## Films that contain selenium: electron affinity and band gap

This table gives calculated values of the electron affinity and band gap for 11 films that contain selenium, obtained with HSE06@PBE in GPAW 26.7.0. Structural relaxation preceded the calculations and was done with PBE.

| crystal | crystal structure | film | electron affinity (eV) | band gap (eV) |
|---|---|---|---|---|
| Bi2Se3(001) | Pnma | 5.7 Å | 4.4 | 1.18 |
| Cd3TeSeS(010) | Imm2 | 11.1 Å | 4.2 | 1.71 |
| GeSe2(100) | Fdd2 | 6.9 Å | 4.0 | 1.75 |
| Cd2SeS(11-20) | R3m | 6.4 Å | 4.0 | 2.38 |
| Ge2SnTe2Se(010) | Cm | 4.2 Å | 3.7 | 1.18 |
| Cd4Se3S(010) | Cm | 4.3 Å | 3.6 | 2.97 |
| PbSe(001) | rock salt | 9.3 Å | 3.6 | 1.23 |
| Mg2TeSe(001) | – | 12 Å, Se at the surface | 3.5 | 1.73 |
| Zn2SeS(10-10) | P6_3mc | 3.4 Å | 3.2 | 3.34 |
| PbSeO3(001) | P2_1/m | 19.2 Å | 2.4 | 4.18 |
| CaSe(001) | rock salt | 11.9 Å | 2.0 | 3.38 |

Crystals with a larger band gap tend to have a smaller electron affinity. Compare GeSe2(100) (band gap 1.75 eV, electron affinity 4.0 eV) with PbSe(001) (band gap 1.23 eV, electron affinity 3.6 eV). The band gap is larger for GeSe2(100), but the electron affinity is larger, contrary to the tendency.